For 8 crystals of space group I4/mmm, the density and volume per atom were calculated with SevenNet-l3i5 using SevenNet 0.13.0, and the results are given in the table. The mean atomic mass listed in the table is obtained from the formula alone, not from the calculations.

<table>
<tr><th>crystal</th><th>density (g/cm³)</th><th>mean atomic mass (u)</th><th>volume per atom (Å³)</th></tr>
<tr><td>AlAu2</td><td>13.8</td><td>140.3</td><td>16.911</td></tr>
<tr><td>TaGa3</td><td>10.1</td><td>97.5</td><td>16.095</td></tr>
<tr><td>Ba3Zr2O7</td><td>5.9</td><td>58.9</td><td>16.667</td></tr>
<tr><td>Sr2ZnN2</td><td>4.6</td><td>53.7</td><td>19.433</td></tr>
<tr><td>SrLa2Cu2O6</td><td>6.5</td><td>53.5</td><td>13.636</td></tr>
<tr><td>Sr2ZrO4</td><td>4.9</td><td>47.2</td><td>15.986</td></tr>
<tr><td>Sr3Zr2O7</td><td>5.0</td><td>46.4</td><td>15.466</td></tr>
<tr><td>Ca3Zr2O7</td><td>3.9</td><td>34.6</td><td>14.651</td></tr>
</table>

A broad positive relation between mean atomic mass and volume per atom is seen: the crystals with a higher mean atomic mass mostly show a larger volume per atom. The tendency does not hold for TaGa3 and Sr2ZnN2. With a mean atomic mass of 97.5 u, TaGa3 exceeds Sr2ZnN2 (53.7 u), but its volume per atom, 16.095 Å³, is smaller than that of Sr2ZnN2, 19.433 Å³. The volume per atom is largest for Sr2ZnN2 (19.433 Å³) and smallest for SrLa2Cu2O6 (13.636 Å³). Despite almost equal mean atomic masses, 53.7 u for Sr2ZnN2 and 53.5 u for SrLa2Cu2O6, the two differ markedly in volume per atom: 19.433 Å³ against 13.636 Å³.